Using UPET 0.3.1, the bulk modulus, transverse speed of sound and heat capacity at 300 K of 9 crystals that contain nickel were calculated with PET-OMAD-S. The results are tabulated below. No calculation is involved in the mean atomic mass, which is fixed by the formula.

| crystal | structure | mean atomic mass (u) | bulk modulus (GPa) | transverse speed of sound (km/s) | isobaric heat capacity at 300 K (J/(K·mol of atoms)) |
|---|---|---|---|---|---|
| ZrTi3Ni4Sn4 | P-43m | 78.7 | 127.9 | 3.03 | 23.5 |
| ZrAlNi2 | Heusler | 58.9 | 151.5 | 2.29 | 23.9 |
| ZrHfNi2Sn2 | P-4m2 | 104.1 | 125.8 | 2.74 | 23.8 |
| Ga3NiRu2 | P-3m1 | 78.3 | 196.2 | 2.87 | 23.9 |
| LuNi2Sn | Heusler | 102.8 | 126.0 | 2.00 | 25.1 |
| AlNi | CsCl type | 42.8 | 155.6 | 3.19 | 23.0 |
| NiSi2 | fluorite | 38.3 | 155.4 | 3.19 | 21.8 |
| CaNi2Ge2 | I4/mmm | 60.5 | 93.4 | 2.45 | 24.3 |
| ScAl2Ni3 | P-3m1 | 45.8 | 139.8 | 3.02 | 23.3 |

In general, the transverse speed of sound is lower where the heat capacity at 300 K is higher. Not all crystals follow this pattern. For ZrTi3Ni4Sn4, the heat capacity at 300 K is 23.5 J/(K·mol of atoms) and thus higher than the 23.3 J/(K·mol of atoms) of ScAl2Ni3, while the transverse speed of sound of ZrTi3Ni4Sn4 (3.03 km/s) is higher than that of ScAl2Ni3 (3.02 km/s).